**Table of maximum atomic spin moment and maximum gap near the Fermi level for point defects in crystals that contain oxygen**

Calculations with PBE+D3 in VASP give the maximum atomic spin moment and maximum gap near the Fermi level of the 7 point defects in crystals that contain oxygen listed below. The structures used here come from an earlier relaxation with PBE.

| crystal | crystal structure | defect | max. spin moment of an atom (μB) | max. gap near the Fermi level (eV) |
|---|---|---|---|---|
| MgGeO3 | C2/m | Mg vacancy, cell of 29 atoms | 0.42 | 2.49 |
| AlGaO3 | R32 | 16.7% N | 0.52 | 2.34 |
| NaNO3 | R32 | Si-doped, cell of 45 atoms | 0.19 | 2.79 |
| Al2O3 | Pbcn | Al vacancy, cell of 39 atoms | 0.39 | 4.90 |
| La2O3 | P-3m1 | N-doped, cell of 30 atoms | 0.53 | 2.50 |
| Si2GeO6 | C2 | Ag-doped, cell of 36 atoms | 0.18 | 3.14 |
| SiO2 | C2 | Ga-doped, cell of 24 atoms | 0.17 | 5.17 |

As a rule, though not without exceptions, a larger maximum gap near the Fermi level goes with a smaller maximum atomic spin moment in this table. The tendency does not hold for the Al vacancy in Al2O3 and Si-doped NaNO3. The maximum gap near the Fermi level of the Al vacancy in Al2O3 is larger (4.90 eV against 2.79 eV), but its maximum atomic spin moment is larger (0.39 μB against 0.19 μB). The maximum atomic spin moment ranges from 0.17 μB for Ga-doped SiO2 to 0.53 μB for N-doped La2O3.